The table below gives the distance to the site's neighbours and substitution energy for 13 germanium-doped crystals, all of them calculated with PET-MAD-S 1.6 in UPET 0.3.1.

```
crystal     crystal structure                      defect  mean distance to neighbours (Å)  substitution energy (eV)
AlGaO3                    R3c  Ge-doped, cell of 40 atoms                            1.915                     4.839
Ga3AsPN                  P3m1  Ge-doped, cell of 24 atoms                            2.363                     1.931
Si4SnC5                   R3m  Ge-doped, cell of 40 atoms                            1.983                     1.271
Ga2HgTe4                  I-4  Ge-doped, cell of 35 atoms                            2.639                     1.143
GaCuS2                   R-3m  Ge-doped, cell of 28 atoms                            2.564                     0.960
Ga2SbAs                   R3m  Ge-doped, cell of 28 atoms                            2.446                     0.813
Ta5Si3                 I4/mcm  Ge-doped, cell of 32 atoms                            2.611                     0.771
NiSi                    P2_13  Ge-doped, cell of 32 atoms                            2.466                     0.693
SrPtAs               P6_3/mmc  Ge-doped, cell of 24 atoms                            2.430                     0.538
NiSi2                fluorite  Ge-doped, cell of 24 atoms                            2.365                     0.534
Li4HgRh2Si                R3m  Ge-doped, cell of 32 atoms                            2.568                     0.172
Bi2SbSe3                P-3m1  Ge-doped, cell of 24 atoms                            2.851                    -0.106
Ca2LiTl               Heusler  Ge-doped, cell of 32 atoms                            3.229                    -0.328
```

In this set, the distance to the site's neighbours is largest for Ge-doped Ca2LiTl and smallest for Ge-doped AlGaO3, at 3.229 Å and 1.915 Å respectively. As a rule, though not without exception, a crystal with a larger distance to the site's neighbours has a lower substitution energy here. I find a departure from this tendency in Ge-doped Ga2HgTe4 and Ge-doped NiSi2. The distance to the site's neighbours is 2.639 Å for Ge-doped Ga2HgTe4 and 2.365 Å for Ge-doped NiSi2, so it is larger for Ge-doped Ga2HgTe4, yet the substitution energy of Ge-doped Ga2HgTe4, 1.143 eV, is higher than the 0.534 eV of Ge-doped NiSi2. I also find the opposite behaviour for Ge-doped GaCuS2 and Ge-doped SrPtAs, where the larger distance to the site's neighbours belongs to Ge-doped GaCuS2 (2.564 Å, compared with 2.430 Å for Ge-doped SrPtAs) but the substitution energy of Ge-doped GaCuS2, 0.960 eV, is higher than the 0.538 eV obtained for Ge-doped SrPtAs. All defects are neutral, and their energies refer to atoms exchanged with the pure elements.